Using VASP, I obtained the outward shift of the neighbours and maximum shift of a host atom of 8 point defects in crystals that contain tin at the r2SCAN level. These calculated values are listed in the table.

| crystal | crystal structure | defect | mean outward shift of neighbours (Å) | max. shift of a host atom (Å) |
|---|---|---|---|---|
| HfSiGeSnO8 | I-4m2 | O vacancy (3-fold site), cell of 23 atoms | -0.356 | 0.4 |
| Ge5Sn | P3m1 | Sn vacancy, cell of 23 atoms | -0.289 | 0.4 |
| Si3Sn3N8 | Pm | Si-on-Sn antisite (site 2 of 3), cell of 28 atoms | -0.247 | 0.4 |
| Si14GeSn | P-4m2 | Si vacancy (site 1 of 4), cell of 31 atoms | -0.075 | 0.3 |
| In5Sn | R32 | In vacancy (next to 9 In and 3 Sn), cell of 23 atoms | -0.070 | 0.2 |
| PbSnS2 | Pmmm | S vacancy (next to 6 Sn), cell of 23 atoms | -0.064 | 0.1 |
| PtSnSeS3 | Ima2 | S-on-Pt antisite, cell of 24 atoms | 0.084 | 0.2 |
| Si5Sn3 | P-43m | Sn-on-Si antisite (next to 1 Si and 3 Sn), cell of 32 atoms | 0.162 | 0.2 |

On the whole, the outward shift of the neighbours falls as the maximum shift of a host atom rises: where the maximum shift of a host atom is larger, the outward shift of the neighbours is mostly smaller. This does not hold for the Sn-on-Si antisite in Si5Sn3 and the S vacancy in PbSnS2. Although the Sn-on-Si antisite in Si5Sn3 has the larger maximum shift of a host atom (0.2 Å against 0.1 Å), its outward shift of the neighbours (0.162 Å) is larger than that of the S vacancy in PbSnS2 (-0.064 Å). I find a mean outward shift of the neighbours of -0.240 Å for the 3 crystals that contain germanium, and of -0.027 Å for the rest. At 0.162 Å, the outward shift of the neighbours of the Sn-on-Si antisite in Si5Sn3 is the largest in the table. The smallest outward shift of the neighbours, -0.356 Å, belongs to the O vacancy in HfSiGeSnO8.